# Calculated density and formation energy for crystals of space group Cmmm

This table holds the calculated density and formation energy of 15 crystals of space group Cmmm. The calculations were done in CP2K at the PBE level.

```
crystal	density (g/cm³)	formation energy (eV/atom)
HfTiCo4Ge4	8.684	-0.2633
TaSO	8.238	-1.7255
ZrNbMo2N4	8.216	-0.7612
Ta2NbRuO8	8.094	-2.3295
ZnHgO2	7.721	-0.7714
SnPb3S4	6.756	-0.5181
ScTaO4	6.676	-3.2038
SiGeSn2O8	5.976	-1.6190
GeSnTe4	5.637	0.1713
TiSnO4	5.434	-2.1850
VInO4	5.421	-1.7922
ZrTiO4	4.744	-3.1547
Mg3ZnSe4	4.490	-0.9964
CaMgScGe2	3.803	-0.5647
CaAl8CdCo2	3.709	-0.2591
```

- Of all crystals here, CaAl8CdCo2 comes out with the lowest density, 3.709 g/cm³. At the other end is HfTiCo4Ge4, with 8.684 g/cm³.
- Knowing the formation energy of a crystal here does not tell you much about its density.
- The mean density is 7.669 g/cm³ for the 3 crystals that contain tantalum and 5.883 g/cm³ for all others.